We calculated the effective electron mass, minimum direct gap and density of 9 crystals that contain arsenic with PBE+D3(BJ) as implemented in VASP 6.6.1, and the table that follows reports the values obtained. It should be kept in mind that such calculations cannot tell whether each of these crystals can be made, and several are known only on paper.

```
crystal,structure,electron mass (mₑ),minimum direct gap (eV),density (g/cm³)
AlB5As6,Amm2,0.15,0.68,3.957
LiAsNF,R3m,0.63,2.41,3.926
GaCuAsCl,I2_12_12_1,0.10,0.45,4.615
Al2AsNO8,P222,0.69,2.87,2.602
As2S3,C2/m,0.32,1.03,3.990
NaBiAsBr,R3m,0.31,1.04,5.796
CuAsCl4,C2/m,0.70,0.34,3.390
As2IBrO2,P4mm,0.27,1.24,5.712
SbAsF6,Pm,1.70,4.98,3.952
```

A general tendency emerges from the data, in that a lower density is usually found in crystals with a larger effective electron mass. An exception to the trend appears when NaBiAsBr is compared with AlB5As6. The effective electron mass of NaBiAsBr, 0.31 mₑ, is larger than that of AlB5As6, 0.15 mₑ, and still its density is higher, 5.796 g/cm³ against 3.957 g/cm³. The same kind of deviation also occurs for SbAsF6 relative to Al2AsNO8, where a larger effective electron mass (1.70 mₑ versus 0.69 mₑ) is accompanied by a density that is higher (3.952 g/cm³ versus 2.602 g/cm³). Of all the crystals listed, NaBiAsBr shows the highest density (5.796 g/cm³) and Al2AsNO8 the lowest (2.602 g/cm³).